**Crystals that contain aluminium: minimum direct gap and effective hole mass**

The table below lists 17 crystals that contain aluminium with their minimum direct gap and effective hole mass. All values were calculated with GLLB-SC in GPAW 26.7.0. Before running these calculations, we relaxed all structures with PBE.

```
crystal,minimum direct gap (eV),hole mass (mₑ)
Al2O3 (C2/m),8.020,5.7
AlN (P6_3/mmc),5.124,0.5
AlAs (zinc blende),3.126,0.3
Al2GaSb3 (P3m1),0.801,0.1
Al3InAs4 (P-43m),2.142,0.2
AlGa7N8 (Cm),3.294,0.5
Al4InBN6 (P3m1),2.419,0.8
AlBiO3 (R32),2.682,1.1
Ca3Al2N4 (C2/c),5.082,0.9
AlBAs2 (R3m),0.762,0.2
AlTlH4 (I4/mcm),1.253,0.5
ScAlGaN3 (P3m1),3.659,0.8
AlInCu2Se4 (P-3m1),1.584,0.6
AlIn2As3 (I-4m2),0.655,0.1
Ga3AlN4 (Pm),3.621,0.5
AlN (wurtzite),6.248,0.7
Al2O3 (R-3c),9.238,1.1
```

If you compare pairs of crystals, the one with the larger minimum direct gap mostly also has the larger effective hole mass. The tendency does not hold for AlN (P6_3/mmc) and AlBiO3. The minimum direct gap of AlN (P6_3/mmc) is 5.124 eV and that of AlBiO3 is 2.682 eV, but the effective hole mass of AlN (P6_3/mmc) (0.5 mₑ) is smaller than that of AlBiO3 (1.1 mₑ). AlAs is also an exception when compared with AlInCu2Se4. Its minimum direct gap is larger, 3.126 eV compared with 1.584 eV, while its effective hole mass is smaller, 0.3 mₑ compared with 0.6 mₑ. Crystals that contain oxygen (3 of them) have a mean minimum direct gap of 6.647 eV, whereas the other crystals average 2.841 eV. Among these crystals, Al2O3 (R-3c) has the largest minimum direct gap (9.238 eV) and AlIn2As3 the smallest (0.655 eV).